Listed below are the density of states near the Fermi level, distance to the site's neighbours and change in volume per atom of 7 point defects in crystals that contain indium, as calculated using PBEsol and the unnamed code.

<table>
<tr><th>crystal</th><th>crystal structure</th><th>defect</th><th>DOS within 0.4 eV of the Fermi level (states/eV per atom)</th><th>mean distance to neighbours (Å)</th><th>change in volume (%)</th></tr>
<tr><td>LuInPd</td><td>P-62m</td><td>11.1% Sn</td><td>0.5</td><td>2.7503</td><td>-0.190</td></tr>
<tr><td>In3Au2Sn</td><td>R-3m</td><td>8.33% Cd</td><td>0.3</td><td>2.9381</td><td>1.136</td></tr>
<tr><td>In3Pd2</td><td>P-3m1</td><td>Pt-doped, cell of 30 atoms</td><td>0.3</td><td>2.8809</td><td>0.097</td></tr>
<tr><td>In2Pt</td><td>antifluorite</td><td>25% Sn</td><td>0.3</td><td>2.9545</td><td>6.708</td></tr>
<tr><td>Zr6In2Co</td><td>P-62m</td><td>25% Mg</td><td>1.1</td><td>3.0930</td><td>-0.237</td></tr>
<tr><td>In4Ag3Sb</td><td>Pm</td><td>16.7% Pb</td><td>0.4</td><td>3.1401</td><td>5.075</td></tr>
<tr><td>InRh</td><td>CsCl type</td><td>25% Ni</td><td>0.6</td><td>2.7489</td><td>-1.396</td></tr>
</table>

For most of the crystals, a larger change in volume per atom goes together with a lower density of states near the Fermi level. One departure from the trend involves In4Ag3Sb with 16.7% Pb and Pt-doped In3Pd2: In4Ag3Sb with 16.7% Pb has the larger change in volume per atom of the two (5.075 % versus 0.097 %) but the higher density of states near the Fermi level (0.4 states/eV per atom versus 0.3 states/eV per atom).